The following table reports the formation energy, mean nearest-neighbour distance and band gap of 7 crystals of space group P-43m. All values were computed at the PBEsol+D3 level with SIESTA.

| crystal | formation energy (eV/atom) | mean nearest-neighbour distance (Å) | band gap (eV) |
|---|---|---|---|
| Hg4TeSe3 | -0.15 | 2.661 | 0.000 |
| Cd4TeSe3 | -0.45 | 2.645 | 0.610 |
| Mg4TeSe3 | -1.11 | 2.601 | 2.208 |
| Ca4H3F5 | -2.87 | 2.332 | 4.753 |
| ZnCd3O4 | -1.17 | 2.062 | 0.000 |
| Zn4TeSe3 | -0.46 | 2.469 | 1.233 |
| Na3CaLuSe4 | -1.24 | 2.731 | 2.517 |

The data indicate an inverse tendency: where the band gap is larger, the formation energy is mostly lower. Not all crystals follow this pattern. The band gap is larger for Zn4TeSe3 (1.233 eV) than for ZnCd3O4 (0.000 eV), whereas the formation energy of Zn4TeSe3 (-0.46 eV/atom) is higher than that of ZnCd3O4 (-1.17 eV/atom). In the series Zn4TeSe3 1.233 eV, Cd4TeSe3 0.610 eV, Hg4TeSe3 0.000 eV, the band gap decreases consistently as one element moves down its group.